### Data set of formation energy, density and mean nearest-neighbour distance for crystals that contain niobium

For 8 crystals that contain niobium, the table reports the formation energy, density and mean nearest-neighbour distance. These are calculated values: CP2K 2026.2 was used with PBE throughout. The mean atomic mass in the table is not a result of the calculations. It follows directly from the chemical formula. Because PBE usually overestimates volumes slightly, the densities it gives are slightly lower than measured.

| crystal | formation energy (eV/atom) | density (g/cm³) | mean atomic mass (u) | mean nearest-neighbour distance (Å) |
|---|---|---|---|---|
| Ta2NbC3 (C2/m) | -0.69 | 12.14 | 81.81 | 2.224 |
| Nb3WSi4 (Pm) | -0.37 | 7.80 | 71.86 | 2.538 |
| TiNbCN (P4/mmm) | -1.13 | 6.60 | 41.70 | 2.182 |
| ZrHf3Nb2C3N3 (Pm) | -1.33 | 10.39 | 74.21 | 2.236 |
| TiTaNb2N4 (P4/mmm) | -1.17 | 9.26 | 58.83 | 2.161 |
| TiNbAlC (R3m) | -0.61 | 5.16 | 44.94 | 2.330 |
| ScNbSn2O6 (P4/mmm) | -2.13 | 5.75 | 47.13 | 2.153 |
| NbRuW2O8 (Cmmm) | -1.94 | 8.43 | 57.47 | 1.986 |

There is a tendency, with some exceptions, for the mean atomic mass to be higher in crystals where the density is higher. Compare TiNbCN with TiNbAlC. Although TiNbCN has the higher density (6.60 g/cm³, against 5.16 g/cm³ for TiNbAlC), its mean atomic mass of 41.70 u is lower than the 44.94 u of TiNbAlC.

TiNbAlC is less dense than TiNbCN even though its atoms are heavier. The reason is that they take up more room, with a volume per atom of 14.47 Å³ against 10.49 Å³. Ta2NbC3 has the highest density in this set, 12.14 g/cm³, while TiNbAlC has the lowest, 5.16 g/cm³.